### Table: maximum atomic spin moment and gap between filled and empty levels of point defects in crystals that contain aluminium

Runs in SIESTA 5.4.2 with WC gave the maximum atomic spin moment and gap between filled and empty levels of the 8 point defects in crystals that contain aluminium listed in the table. Before these runs, the structures had been relaxed using r2SCAN.

\begin{tabular}{lrrrr}
\hline
crystal & crystal structure & defect & max. spin moment of an atom (μB) & gap between filled and empty levels (eV) \\
\hline
Al2GaBAs4 & Cm & Al vacancy (site 2 of 2), cell of 31 atoms & 0.413 & 0.000 \\
GaAlN2 & Cm & C-doped, cell of 24 atoms & 0.518 & 0.000 \\
Al2AsP & P-4m2 & As vacancy, cell of 31 atoms & 0.130 & 0.000 \\
Al4AsP3 & Pm & Al-on-P antisite (site 1 of 3), cell of 32 atoms & 0.576 & 0.065 \\
Al3GaO6 & Cm & N-doped, cell of 40 atoms & 0.567 & 0.536 \\
YAlO3 & R32 & Hf-doped, cell of 40 atoms & 0.413 & 0.239 \\
ScAl3O6 & R3 & 8.33\% N & 0.732 & 0.579 \\
LaYAl2O6 & Imm2 & Y vacancy, cell of 39 atoms & 0.367 & 0.000 \\
\hline
\end{tabular}

The maximum atomic spin moment of the Al-on-P antisite in Al4AsP3 (0.576 μB) was close to that of N-doped Al3GaO6 (0.567 μB). Their gap between filled and empty levels still differed clearly, at 0.065 eV against 0.536 eV. The table showed a tendency for the gap between filled and empty levels to be larger in crystals whose maximum atomic spin moment was larger. C-doped GaAlN2 and Hf-doped YAlO3 were one exception. Although C-doped GaAlN2 had the larger maximum atomic spin moment (0.518 μB, against 0.413 μB for Hf-doped YAlO3), its gap between filled and empty levels of 0.000 eV was smaller than the 0.239 eV of Hf-doped YAlO3. Averaged over the 4 crystals that contain oxygen, the gap between filled and empty levels was 0.339 eV, against 0.016 eV for the rest.